# Computed band gaps for crystals that contain tin

For 9 crystals that contain tin, the band gaps were calculated with mBJ using VASP, and the results are given in the table. The calculations were carried out on structures that had already been relaxed with PBE. The mean atomic mass is not a result of the calculations but follows directly from the chemical formula.

| crystal | structure | band gap (eV) | mean atomic mass (u) |
|---|---|---|---|
| Rb2CdSnI6 | P4/m | 1.56 | 116 |
| SnPbSeS | R3m | 0.57 | 109 |
| Ge2SnTe2S | Cm | 0.87 | 92 |
| Ti2SnPb3O9 | P-3m1 | 2.97 | 65 |
| SrSn2PbO6 | P4/mmm | 2.75 | 63 |
| SnO2 | P3_221 | 3.81 | 50 |
| SiSnC2 | P6_3mc | 2.26 | 43 |
| ZrTiSiSnO8 | I-4m2 | 3.23 | 34 |
| Si3SnO8 | C2 | 5.80 | 28 |

An inverse relation between mean atomic mass and band gap is seen: the crystals with a higher mean atomic mass mostly show a smaller band gap. The tendency does not hold for Ti2SnPb3O9 and SiSnC2. With a mean atomic mass of 65 u, Ti2SnPb3O9 exceeds SiSnC2 (43 u), but its band gap, 2.97 eV, is larger than that of SiSnC2, 2.26 eV. The band gap is largest for Si3SnO8 (5.80 eV) and smallest for SnPbSeS (0.57 eV).

It should be kept in mind that such calculations do not establish whether each of these crystals can be synthesized. Some are known only as computed structures.